# Crystals of space group I4/mmm that contain silver and their calculated density of states near the Fermi level and c-axis phonon-limited resistivity at 300 K

Here are 11 crystals of space group I4/mmm that contain silver with their density of states near the Fermi level and c-axis phonon-limited resistivity at 300 K. Every value comes from an r2SCAN calculation in the unnamed plane-wave code.

```
crystal,DOS within 0.2 eV of the Fermi level (states/eV per atom),c-axis phonon-limited resistivity at 300 K (μΩ cm)
Cu2Ag,0.288,2.56
Ti2Ag,0.587,17.78
AgPt2,1.105,24.63
Ag3Pt,0.268,2.60
InAg3,0.278,5.40
Cu3Ag,0.278,2.09
Zr2Ag,0.531,21.39
AgRu3,1.252,70.22
CaAg2Ge2,0.282,8.46
Al3Ag,0.310,6.34
ScAg2,0.371,9.62
```

Looking at density of states near the Fermi level, the range runs from 0.268 states/eV per atom for Ag3Pt up to 1.252 states/eV per atom for AgRu3. Crystals with a higher density of states near the Fermi level tend to have a higher c-axis phonon-limited resistivity at 300 K as well, though not in every case. Compare Cu2Ag and InAg3. The density of states near the Fermi level of Cu2Ag is higher (0.288 states/eV per atom against 0.278 states/eV per atom), but its c-axis phonon-limited resistivity at 300 K is lower (2.56 μΩ cm against 5.40 μΩ cm).